We calculated the maximum atomic spin moment and density of states near the Fermi level of 7 crystals that contain silicon with PBEsol, using VASP. The results are shown in the table below. These calculations did not relax the structures themselves. The structures had already been relaxed with PBE. The mean atomic mass in the table comes from the formula of each crystal, not from the calculations.

| crystal | max. spin moment of an atom (μB) | DOS within 0.2 eV of the Fermi level (states/eV per atom) | mean atomic mass (u) |
|---|---|---|---|
| Mn2GaAg4Si (R-3m) | 3.87 | 0.33 | 79.9 |
| Mn2HgSi (P4/mmm) | 2.39 | 0.70 | 84.6 |
| ZrTaCoSi2 (I-4m2) | 1.08 | 0.71 | 77.5 |
| LaCeAl2Si2 (Imm2) | 0.77 | 1.35 | 64.9 |
| VWSi2 (Pmc2_1) | 0.58 | 0.62 | 72.7 |
| Co3RuSi3Ge (R3) | 0.29 | 0.60 | 54.3 |
| V3Co2NiSi3 (P3m1) | 0.00 | 0.57 | 46.0 |

In this table, the mean atomic mass and the density of states near the Fermi level do not seem to be related in any clear way. The crystal with the highest density of states near the Fermi level is LaCeAl2Si2 (1.35 states/eV per atom), and the one with the lowest density of states near the Fermi level is Mn2GaAg4Si (0.33 states/eV per atom). Calculations of this kind do not tell us whether all of these crystals can actually be made. Some of them exist only on paper.